## Calculated volume per atom, density and formation energy of crystals that contain silver

The table lists volume per atom, density and formation energy for 10 crystals that contain silver, calculated with MACE-MPA-0 in MACE.

| crystal | structure | volume per atom (Å³) | density (g/cm³) | formation energy (eV/atom) |
|---|---|---|---|---|
| K2AgI3 | P-3m1 | 39.4 | 3.98 | -1.15 |
| Ag2PbO2 | C2/c | 18.8 | 8.05 | -0.65 |
| InAgSO | R3m | 16.9 | 6.65 | -0.61 |
| AlInAg2Se4 | I-4 | 27.2 | 5.15 | -0.54 |
| Mg3Ag | P6_3/mmc | 20.3 | 3.70 | -0.12 |
| Ag2O3 | Fdd2 | 13.4 | 6.53 | -0.09 |
| AgAuPt2 | P2/m | 16.5 | 17.45 | -0.02 |
| NiCuAgSn | Pm | 15.6 | 9.29 | 0.04 |
| Ni3Ag3Sn2 | R3m | 16.1 | 9.49 | 0.08 |
| NbAg5Sn2 | Pmm2 | 19.3 | 9.34 | 0.10 |

Of all entries, AgAuPt2 reaches the highest density, 17.45 g/cm³, while Mg3Ag has the lowest density, 3.70 g/cm³. Crystals with a higher density tend to have a higher formation energy. Not every pair fits. Although the density of Ag2PbO2 is higher than that of Mg3Ag (8.05 g/cm³, 3.70 g/cm³), its formation energy, -0.65 eV/atom, is lower than the -0.12 eV/atom of Mg3Ag. With almost equal densities, 6.65 g/cm³ for InAgSO and 6.53 g/cm³ for Ag2O3, the two crystals still differ clearly in formation energy: -0.61 eV/atom against -0.09 eV/atom.